The table lists the distance to the site's neighbours and change in volume per atom of 14 point defects in crystals that contain silicon, as calculated with PET-OMat-S in UPET 0.3.1.

```
crystal     crystal structure                      defect  mean distance to neighbours (Å)  change in volume (%)
ZrCo2Si2               I4/mmm  Na-doped, cell of 25 atoms                             3.00                   1.1
Zr5Si3               P6_3/mcm  Ga-doped, cell of 32 atoms                             2.96                   0.5
Si4Ge3Sn5                P3m1  Sb-doped, cell of 36 atoms                             2.78                   1.6
Ti3IrSi4                   Pm  Ag-doped, cell of 32 atoms                             2.67                   1.6
ZrTi2NbSi4                 Pm                    12.5% Ge                             2.67                   1.0
NiWSi                    Amm2                    8.33% Au                             2.48                   2.2
SiGe2                    P3m1                      25% Ga                             2.47                   2.0
VSiC2                    P3m1                      25% Bi                             2.46                  13.7
Fe6Si                    R-3m  Cr-doped, cell of 28 atoms                             2.44                   0.2
SiGe5                    P3m1   B-doped, cell of 24 atoms                             2.18                  -3.6
Mg2TiSiO6                  R3  Nb-doped, cell of 40 atoms                             2.03                   1.0
Si5SnC6                  P3m1  Ga-doped, cell of 48 atoms                             2.03                   0.9
SiGeO4                   Cmmm  Ga-doped, cell of 24 atoms                             1.96                   3.8
Si3C2                     R3m                       25% B                             1.62                   3.2
```

No clear relation between the change in volume per atom and the distance to the site's neighbours is seen in this table. Averaged over the 3 crystals that contain zirconium, the distance to the site's neighbours is 2.88 Å. Over the other crystals it is 2.28 Å. The distance to the site's neighbours ranges from 1.62 Å for Si3C2 with 25% B to 3.00 Å for Na-doped ZrCo2Si2.